**Calculated mean nearest-neighbour distance and density of crystals of space group R3**

This table collects calculated mean nearest-neighbour distance and density for 12 crystals of space group R3, obtained with SevenNet-0 as implemented in SevenNet 0.13.0. The mean atomic mass is not a result of the calculations but follows directly from the formula.

| crystal | mean atomic mass (u) | mean nearest-neighbour distance (Å) | density (g/cm³) |
|---|---|---|---|
| Ca2MgZn3O6 | 33 | 2.0338 | 3.909 |
| Ti3AlO6 | 27 | 1.9538 | 4.351 |
| Zn6TeSeS4 | 61 | 2.4028 | 4.523 |
| LiNbWO6 | 42 | 1.9153 | 5.694 |
| ZnCdSiGeO6 | 37 | 1.8836 | 5.851 |
| Sc2FeBiO6 | 45 | 2.0920 | 5.906 |
| Na2Li2Ta3NbO12 | 44 | 1.9942 | 6.269 |
| Pd4Se5S3 | 76 | 2.3967 | 6.628 |
| GaIn3O6 | 51 | 2.0783 | 6.824 |
| Al2SnPbO6 | 48 | 1.9859 | 7.017 |
| Co3RuSi4 | 49 | 2.3446 | 7.069 |
| ZnCuPb2O6 | 64 | 2.0844 | 8.424 |

There is a tendency for the mean nearest-neighbour distance to be larger where the mean atomic mass is higher. Compared with Ca2MgZn3O6, LiNbWO6 has the higher mean atomic mass (42 u against 33 u), but its mean nearest-neighbour distance, 1.9153 Å, is smaller than the 2.0338 Å of Ca2MgZn3O6. At 2.4028 Å, the mean nearest-neighbour distance of Zn6TeSeS4 is the largest in the table, while ZnCdSiGeO6 has the smallest, 1.8836 Å.